For 10 crystals of the CsCl type, we calculated the density of states near the Fermi level and Poisson's ratio. The calculations used LDA and were carried out in GPAW.

| crystal | DOS within 0.2 eV of the Fermi level (states/eV per atom) | Poisson's ratio |
|---|---|---|
| LaZn | 0.98 | 0.299 |
| HfCu | 1.36 | 0.401 |
| YZn | 1.16 | 0.290 |
| ScZn | 0.99 | 0.273 |
| HfCo | 1.01 | 0.380 |
| NbMo | 0.57 | 0.334 |
| YIn | 0.46 | 0.346 |
| TaMo | 0.55 | 0.338 |
| NiGe | 0.47 | 0.452 |
| AlRu | 0.77 | 0.281 |

Sorting the crystals by Poisson's ratio does not sort them by density of states near the Fermi level in any recognisable way. At the top of the Poisson's ratio scale sits NiGe, with 0.452. At the bottom sits ScZn, with 0.273.